All values below are calculated results, not measurements: bulk modulus, shear modulus and formation energy of 10 crystals that contain tin, obtained with PET-MAD-S 1.6 using UPET 0.3.1.

<table>
<tr><th>crystal</th><th>bulk modulus (GPa)</th><th>shear modulus (GPa)</th><th>formation energy (eV/atom)</th></tr>
<tr><td>Al2Sn (CdI2 type)</td><td>63.3</td><td>6.1</td><td>0.249</td></tr>
<tr><td>Sn4Se7S (P1)</td><td>16.0</td><td>11.0</td><td>-0.393</td></tr>
<tr><td>Tl2SnAs2S6 (P-3)</td><td>30.0</td><td>14.7</td><td>-0.421</td></tr>
<tr><td>PtSnTe4 (Imma)</td><td>26.8</td><td>15.8</td><td>-0.278</td></tr>
<tr><td>AgAuPd6Sn4 (P-3m1)</td><td>117.0</td><td>23.3</td><td>-0.394</td></tr>
<tr><td>Si3Ge9Sn4 (P3m1)</td><td>57.4</td><td>31.2</td><td>0.097</td></tr>
<tr><td>Si4Ge5Sn3 (P3m1)</td><td>62.4</td><td>35.5</td><td>0.112</td></tr>
<tr><td>Si7GeSn3C3 (Cm)</td><td>88.0</td><td>50.5</td><td>0.508</td></tr>
<tr><td>Ru2SnSeS2 (Pc)</td><td>119.9</td><td>81.1</td><td>-0.460</td></tr>
<tr><td>Si4SnC5 (I-4)</td><td>193.7</td><td>158.9</td><td>-0.078</td></tr>
</table>

Sorting by bulk modulus roughly sorts by shear modulus as well, with a higher bulk modulus usually meaning a higher shear modulus. Al2Sn goes against this: its bulk modulus is higher than that of PtSnTe4 (63.3 GPa against 26.8 GPa), yet its shear modulus is lower (6.1 GPa against 15.8 GPa). Mean shear modulus: 69.0 GPa for the 4 crystals that contain silicon, 25.3 GPa for the remaining ones. Of all entries, Si4SnC5 has the highest shear modulus, at 158.9 GPa. Al2Sn has the lowest, at 6.1 GPa.